# Computed surface energy and mean nearest-neighbour distance for films with (100) faces

Below, 14 films with (100) faces with their surface energy and mean nearest-neighbour distance, each value calculated at the PET-OMAD-S level in UPET.

| crystal | crystal structure | film | surface energy (J/m²) | mean nearest-neighbour distance (Å) |
|---|---|---|---|---|
| Sc4AlN5(100) | C2/m | 9.0 Å | 3.4 | 2.04 |
| TiSi2(100) | Fddd | 4.8 Å | 2.2 | 2.43 |
| CaPd2Si2(100) | I4/mmm | 6.2 Å | 1.2 | 2.51 |
| Ca3Hg2(100) | P4/mbm | 4.2 Å | 0.7 | 3.02 |
| NbW2(100) | I4/mmm | 4.8 Å | 3.6 | 2.65 |
| Li3ICl2(100) | I4/mmm | 3.9 Å | 0.1 | 2.42 |
| WSiGe(100) | Cmmm | 7.0 Å | 1.9 | 2.57 |
| RbGeCl3(100) | P2_1/m | 10.9 Å | 0.1 | 2.51 |
| CaPd2Ge2(100) | I4/mmm | 8.5 Å | 1.0 | 2.57 |
| GeO2(100) | rutile | 11.1 Å | 1.1 | 1.86 |
| Nb2AsP(100) | Pmm2 | 8.4 Å | 2.4 | 2.50 |
| ZrTiO4(100) | Pmma | 5.8 Å | 0.9 | 1.91 |
| VNi2(100) | Immm | 6.3 Å | 2.9 | 2.38 |
| TaNb(100) | P2_1/m | 11.2 Å | 2.6 | 2.72 |

Sorted by surface energy, the mean nearest-neighbour distance values are scattered without a clear pattern. Mean nearest-neighbour distance ranges from 1.86 Å for GeO2(100) to 3.02 Å for Ca3Hg2(100).